# The maximum gap near the Fermi level and maximum atomic spin moment of nitrogen-doped crystals that contain oxygen

Here we summarize HSE06@PBE calculations in GPAW 26.7.0 of the maximum gap near the Fermi level and maximum atomic spin moment for 10 nitrogen-doped crystals that contain oxygen. All calculations start from structures relaxed with PBE.

| crystal | crystal structure | defect | max. gap near the Fermi level (eV) | max. spin moment of an atom (μB) |
|---|---|---|---|---|
| SiO2 | C2 | N-doped, cell of 24 atoms | 3.346 | 0.285 |
| ZrO2 | P2_1/c | N-doped, cell of 24 atoms | 3.095 | 0.226 |
| YTaO4 | P2/c | N-doped, cell of 24 atoms | 2.838 | 0.223 |
| GeO2 | rutile | N-doped, cell of 24 atoms | 2.791 | 0.304 |
| MgGe2O5 | Pc | N-doped, cell of 32 atoms | 2.787 | 0.286 |
| HfSnO4 | Cmmm | N-doped, cell of 24 atoms | 2.762 | 0.278 |
| Ta2O5 | Cmmm | N-doped, +1.5% biaxial strain in the (001) plane, cell of 28 atoms | 2.709 | 0.256 |
| GaInO3 | P6_3/mmc | N-doped, cell of 30 atoms | 2.617 | 0.301 |
| HfO2 | P4_2/mnm | N-doped, cell of 24 atoms | 2.589 | 0.262 |
| YNbO4 | P2/c | N-doped, cell of 24 atoms | 2.370 | 0.220 |

In this table, N-doped SiO2 has the largest maximum gap near the Fermi level, at 3.346 eV, and N-doped YNbO4 the smallest, at 2.370 eV. In this table there is no clear relation between the maximum gap near the Fermi level and the maximum atomic spin moment.